Calculated density and maximum atomic spin moment for crystals of space group C2/m

Values of density and maximum atomic spin moment were calculated for 13 crystals of space group C2/m using LDA in CP2K and are tabulated here.

```
crystal   density (g/cm³)  max. spin moment of an atom (μB)
NiPS3                3.64                             0.852
MgVS2                3.67                             2.716
CrNiB8               4.49                             0.000
MnCrB8               4.55                             0.534
CrPSe4               5.03                             3.079
CrPSe3               5.14                             3.035
MgVSe2               5.21                             2.883
CrAsSe3              5.66                             2.996
MnSbSe2I             6.05                             4.607
MnPTe3               6.13                             3.030
MnAsTe3              6.47                             3.096
MnSbTe3              6.60                             3.251
MnBiTe3              7.44                             3.316
```

In general, a larger maximum atomic spin moment goes with a higher density in this table. Compare CrPSe4 and CrAsSe3: the maximum atomic spin moment is 3.079 μB for CrPSe4 and 2.996 μB for CrAsSe3, so CrPSe4 has the larger maximum atomic spin moment. Its density is nevertheless lower, at 5.03 g/cm³ against 5.66 g/cm³. Averaged over the 5 crystals that contain selenium, the maximum atomic spin moment is 3.320 μB. For the rest of the table the mean is 2.099 μB.